# Computed Young's modulus, transverse speed of sound and bulk modulus of selected crystals of three elements

The table below lists the Young's modulus, transverse speed of sound and bulk modulus of 14 crystals of three elements, calculated with PET-OMat-S in UPET. Unlike the other columns, the mean atomic mass comes from the formula alone and not from the calculations.

```
crystal   structure  Young's modulus (GPa)  mean atomic mass (u)  transverse speed of sound (km/s)  bulk modulus (GPa)
KLiSe        P4/nmm                     37                 41.67                              2.33                23.5
ZnSnS2         R-3m                     43                 62.05                              1.76                65.8
CaLa3In4       I4mm                     57                114.51                              1.89                43.2
CdSnP2         P3m1                     57                 73.27                              2.18                50.7
Sc4GaPt3       R-3m                     83                104.35                              1.78               119.7
Si5Sn2C       P-42m                     84                 48.73                              2.84                80.5
NiPdSi4        R-3m                     89                 46.24                              2.49               132.3
LaScO3        P-6m2                     92                 46.37                              2.89               107.8
Ni2HgSi      P4/mmm                    107                 86.52                              1.92               132.2
GaNi9Ge2      P-3m1                    219                 61.93                              3.04               185.7
TiSiO4        I-4m2                    232                 23.32                              4.86               203.4
HfNbN        P4/nmm                    258                 95.13                              3.00               209.6
HfCrN2          P-6                    272                 64.62                              3.23               227.3
HfTi2C3        Immm                    384                 51.71                              4.46               244.9
```

- The Young's modulus ranges from 37 GPa for KLiSe to 384 GPa for HfTi2C3.
- Where the Young's modulus is higher, the bulk modulus is mostly higher as well.
- CaLa3In4 goes against this trend. Its Young's modulus is higher than that of ZnSnS2, 57 GPa against 43 GPa. Yet its bulk modulus is lower, 43.2 GPa against 65.8 GPa.
- Averaged over the 3 crystals that contain hafnium, the Young's modulus is 305 GPa, compared with 100 GPa for the rest.